### Table of distance to the site's neighbours, density of states near the Fermi level and change in volume per atom for point defects in crystals that contain aluminium

This table collects calculated distance to the site's neighbours, density of states near the Fermi level and change in volume per atom for 13 point defects in crystals that contain aluminium. The method throughout is PBEsol, and the program is the unnamed code.

\begin{tabular}{lrrrrr}
\hline
crystal & crystal structure & defect & mean distance to neighbours (Å) & DOS within 0.4 eV of the Fermi level (states/eV per atom) & change in volume (\%) \\
\hline
TiAlCo2 & Heusler & Cd-doped, cell of 32 atoms & 2.59 & 0.6 & 1.164 \\
AlSi2O6 & C222 & Ge-doped, cell of 36 atoms & 1.73 & 0.6 & -0.720 \\
La2Al2I & P6\_3/mmc & 25\% S & 3.08 & 0.5 & -2.599 \\
CaAl2Ni3 & P6/mmm & Zr-doped, cell of 36 atoms & 3.07 & 0.5 & -1.372 \\
Al2BiP & R-3m & 12.5\% Hf, −1.2\% biaxial strain in the (0001) plane & 2.56 & 0.5 & -0.085 \\
Ti3NbAl2N2 & P3m1 & Mn-doped, cell of 32 atoms & 2.05 & 0.5 & -1.104 \\
AlCo2Si2 & P-3m1 & Mn-doped, cell of 30 atoms & 2.46 & 0.4 & 0.552 \\
AlIr & CsCl type & 3.12\% Pb & 2.68 & 0.4 & 1.373 \\
Al & I4/mmm & 6.25\% Ir & 2.77 & 0.4 & -3.485 \\
Al6Ni3PtRu2 & P4/mmm & 4.17\% Ge & 2.74 & 0.4 & 0.278 \\
Al3Ni2 & P-3m1 & Fe-doped, cell of 45 atoms & 2.51 & 0.3 & 0.060 \\
Al2Cu & I4/mcm & 25\% Sb & 3.02 & 0.3 & 10.370 \\
ThAl8Pd4 & I4/mmm & 25\% Zn & 2.70 & 0.3 & 0.272 \\
\hline
\end{tabular}

The distance to the site's neighbours does not follow the density of states near the Fermi level in any clear way across the crystals listed. Among these crystals the distance to the site's neighbours is largest for La2Al2I with 25% S and smallest for Ge-doped AlSi2O6, with values of 3.08 Å and 1.73 Å.